### Table of minimum direct gaps for crystals of four elements

The following table covers 10 crystals of four elements and gives their minimum direct gaps as calculated with WC in ABINIT 10.8.3. A prior r2SCAN relaxation fixes the structures used here. We take the mean atomic mass from the formula. It is not a calculation result.

```json
[
  {"crystal": "Rb2KInF6", "structure": "Fm-3m", "minimum direct gap (eV)": 5.6, "mean atomic mass (u)": 43.88},
  {"crystal": "VIn2PO8", "structure": "Amm2", "minimum direct gap (eV)": 3.0, "mean atomic mass (u)": 36.63},
  {"crystal": "Sr2HfTiO6", "structure": "P4/mmm", "minimum direct gap (eV)": 2.1, "mean atomic mass (u)": 49.76},
  {"crystal": "K2InBO4", "structure": "F-43m", "minimum direct gap (eV)": 2.1, "mean atomic mass (u)": 33.48},
  {"crystal": "Y2ScIn3N6", "structure": "C2", "minimum direct gap (eV)": 1.3, "mean atomic mass (u)": 54.27},
  {"crystal": "MgSiSb2O8", "structure": "Amm2", "minimum direct gap (eV)": 1.3, "mean atomic mass (u)": 35.33},
  {"crystal": "AlCuSeS", "structure": "Pmm2", "minimum direct gap (eV)": 1.0, "mean atomic mass (u)": 50.39},
  {"crystal": "ZrZnCu2Se4", "structure": "I-42m", "minimum direct gap (eV)": 0.8, "mean atomic mass (u)": 74.95},
  {"crystal": "YAgTeS", "structure": "Pmm2", "minimum direct gap (eV)": 0.6, "mean atomic mass (u)": 89.11},
  {"crystal": "HfPtSn2Se8", "structure": "C2/m", "minimum direct gap (eV)": 0.2, "mean atomic mass (u)": 103.56}
]
```

Crystals with a larger minimum direct gap mostly have a lower mean atomic mass. Compare Rb2KInF6 and K2InBO4. The minimum direct gap of Rb2KInF6 is larger, 5.6 eV against 2.1 eV, yet its mean atomic mass of 43.88 u is higher than the 33.48 u of K2InBO4. Calculations of this kind do not show whether all of these crystals can be made, and some of them exist only on paper.